### Computed volume per atom, band gap and maximum atomic spin moment for crystals that contain sulfur

This table gives calculated volume per atom, band gap and maximum atomic spin moment for 8 crystals that contain sulfur. The calculations used PBEsol and were run in VASP.

```
crystal             volume per atom (Å³)  band gap (eV)  max. spin moment of an atom (μB)
Ba2CeCrS6 (P4/mmm)                24.916          0.000                               2.5
Mn2SeS (P3m1)                     22.953          0.000                               4.3
TaVS5 (Amm2)                      22.752          0.000                               0.8
KMnAgS2 (I-4m2)                   21.825          0.656                               4.2
BaMnS3 (P6_3/mmc)                 20.779          0.000                               2.7
MnAg2GeS4 (I-42m)                 18.268          0.313                               4.2
Mn2S3O (Pmn2_1)                   15.244          0.000                               2.7
NbCrS2O10 (P4)                    11.322          0.000                               2.4
```

Of all entries, Ba2CeCrS6 has the largest volume per atom (24.916 Å³) and NbCrS2O10 the smallest volume per atom (11.322 Å³). Knowing the maximum atomic spin moment of a crystal in this table says little about its volume per atom.